Calculations with PBE in Quantum ESPRESSO 7.5 give the gap between filled and empty levels and maximum atomic spin moment of the 10 antimony-doped crystals listed here.

```
crystal	crystal structure	defect	gap between filled and empty levels (eV)	max. spin moment of an atom (μB)
ZrHfGe2O8	I-4	Sb-doped, cell of 24 atoms	0.000	0.13
CaPtB2O6	R-3	Sb-doped, cell of 40 atoms	0.000	0.14
MgZnF4	P-42_1m	Sb-doped, cell of 24 atoms	0.362	0.16
BaZrO3	cubic perovskite	Sb-doped, cell of 35 atoms	0.317	0.17
Sc2Si2O7	C2/m	Sb-doped, cell of 33 atoms	0.612	0.17
SiO2	P4_12_12	Sb-doped, cell of 24 atoms	0.671	0.20
GeO2	C2	Sb-doped, cell of 24 atoms	0.445	0.21
S	P3_121	Sb-doped, cell of 27 atoms	0.780	0.21
Mg2SeS	P3m1	Sb-doped, cell of 36 atoms	0.000	0.25
Mg3MnTe4	P-4m2	Sb-doped, cell of 32 atoms	0.000	4.21
```

A mean gap between filled and empty levels of 0.121 eV is found for the 3 crystals that contain magnesium, against 0.404 eV for all other entries. Knowing the gap between filled and empty levels of a crystal in this table says little about its maximum atomic spin moment.